**Results for crystals of space group Cm: effective electron mass and band gap**

For 13 crystals of space group Cm, the effective electron mass and band gap were computed with GPAW 26.7.0 using r2SCAN. The values are collected in the table below.

\begin{tabular}{lrr}
\hline
crystal & electron mass (mₑ) & band gap (eV) \\
\hline
ZnCd3TeSe2S & 0.11 & 1.04 \\
Ga5InAs3P3 & 0.11 & 1.11 \\
Zn3Cd2SeS4 & 0.16 & 1.84 \\
LuScIn2N4 & 0.18 & 1.68 \\
Mg2ZnCdS4 & 0.22 & 2.64 \\
CdHgPbTe2Se & 0.25 & 0.93 \\
Mg2Zn3O5 & 0.28 & 2.10 \\
CdSiO3 & 0.32 & 0.35 \\
Al5SbAs5P & 0.34 & 0.37 \\
Sr4IBr7 & 0.36 & 4.67 \\
Y2Sc3Al3N8 & 0.50 & 1.29 \\
ZrSi2SnSO7 & 0.59 & 2.33 \\
Y3Sc2Al3N8 & 0.80 & 1.68 \\
\hline
\end{tabular}

Within this set, Sr4IBr7 shows the largest band gap and CdSiO3 the smallest. Across these crystals, band gap and effective electron mass appear to vary independently of one another.